Calculation record: gap between filled and empty levels and maximum atomic spin moment of point defects in crystals that contain oxygen

The following table holds the gap between filled and empty levels and maximum atomic spin moment of 8 point defects in crystals that contain oxygen. The values come from calculations in GPAW with SCAN. Before these calculations, all structures had been relaxed with PBE.

```
crystal    crystal structure                             defect  gap between filled and empty levels (eV)  max. spin moment of an atom (μB)
SiGe3O8                   P2   F interstitial, cell of 25 atoms                                     1.761                               0.4
Al3InO6                   R3                            16.7% N                                     1.366                               0.3
Si3GeO8                   C2  Li interstitial, cell of 25 atoms                                     0.708                               0.2
Li4H3BrO3             P2_1/m                           12.5% Co                                     0.676                               1.7
HfGeO4                  Cmmm                            12.5% N                                     0.365                               0.3
Ta2O5                   Cmmm                              20% F                                     0.000                               0.6
Sr2Ta2O7               Fd-3m       Sr vacancy, cell of 43 atoms                                     0.000                               0.4
TiSiO4                Pmn2_1                           12.5% As                                     0.000                               0.3
```

Ordering the crystals by maximum atomic spin moment gives no recognisable order in the gap between filled and empty levels.